## Calculated mean nearest-neighbour distance and surface energy of films with (010) faces

Below are the mean nearest-neighbour distance and surface energy of 6 films with (010) faces. All values come from calculations with PET-OMat-S in UPET.

```json
[
  {"crystal": "ZrGa2(010)", "crystal structure": "Cmmm", "film": "6.5 Å", "mean nearest-neighbour distance (Å)": 2.8489, "surface energy (J/m²)": 1.18},
  {"crystal": "TiAl6Mo(010)", "crystal structure": "C2/m", "film": "3.8 Å", "mean nearest-neighbour distance (Å)": 2.6000, "surface energy (J/m²)": 1.73},
  {"crystal": "AlGaSbAs(010)", "crystal structure": "Cm", "film": "8.4 Å", "mean nearest-neighbour distance (Å)": 2.5186, "surface energy (J/m²)": 0.47},
  {"crystal": "TaWMoP3(010)", "crystal structure": "Amm2", "film": "8.1 Å", "mean nearest-neighbour distance (Å)": 2.4524, "surface energy (J/m²)": 2.28},
  {"crystal": "YSc2N3(010)", "crystal structure": "C2/m", "film": "4.9 Å", "mean nearest-neighbour distance (Å)": 2.2213, "surface energy (J/m²)": 2.41},
  {"crystal": "HfTiC(010)", "crystal structure": "Cmmm", "film": "3.8 Å", "mean nearest-neighbour distance (Å)": 2.1629, "surface energy (J/m²)": 2.17}
]
```

Where the surface energy is higher, the mean nearest-neighbour distance is usually smaller. With a surface energy of 1.18 J/m², ZrGa2(010) exceeds AlGaSbAs(010) (0.47 J/m²) in this respect, yet the mean nearest-neighbour distance of ZrGa2(010), 2.8489 Å, is larger than that of AlGaSbAs(010), 2.5186 Å. The highest surface energy in the table belongs to YSc2N3(010) (2.41 J/m²), the lowest to AlGaSbAs(010) (0.47 J/m²).